### A table of crystals that contain germanium with their density and mean nearest-neighbour distance

The values in the table were not taken from experiment but calculated with Tersoff in LAMMPS: they gave the density and mean nearest-neighbour distance of 14 crystals that contain germanium. Unlike the other columns, the mean atomic mass was not calculated but taken from the chemical formula.

```
crystal,density (g/cm³),mean nearest-neighbour distance (Å),mean atomic mass (u)
Si9Ge (I-4m2),2.665,2.3578,32.54
Si7Ge (I-42m),2.748,2.3580,33.65
Si4Ge (R3m),2.994,2.3631,36.99
Si4Ge (C2/m),2.994,2.3612,36.99
Si3Ge (P2_1/m),3.156,2.3662,39.22
Si2Ge (P-3m1),3.419,2.3654,42.93
Si2Ge (P3m1),3.420,2.3745,42.93
Si5Ge3 (P1),3.860,2.3472,44.79
SiGe (I2_12_12_1),3.930,2.3811,50.36
SiGe (R3m),3.931,2.3827,50.36
SiGe (Pnma),3.931,2.3821,50.36
SiGe2 (Pmn2_1),4.419,2.4063,57.78
Si3Ge5 (P1),4.659,2.3668,55.93
SiGe2 (C222_1),4.685,2.4389,57.78
```

Crystals with a larger mean nearest-neighbour distance mostly had a higher mean atomic mass as well, though the tendency was not strict. Comparing Si4Ge (R3m) with Si5Ge3 gave a counterexample. The mean nearest-neighbour distance of Si4Ge (R3m), 2.3631 Å, was larger than that of Si5Ge3, 2.3472 Å, whereas its mean atomic mass, 36.99 u, was lower than the 44.79 u found for Si5Ge3. Nearly equal mean nearest-neighbour distances did not mean similar mean atomic masses: Si2Ge (P-3m1) and Si3Ge5, at 2.3654 Å and 2.3668 Å, had mean atomic masses of 42.93 u and 55.93 u.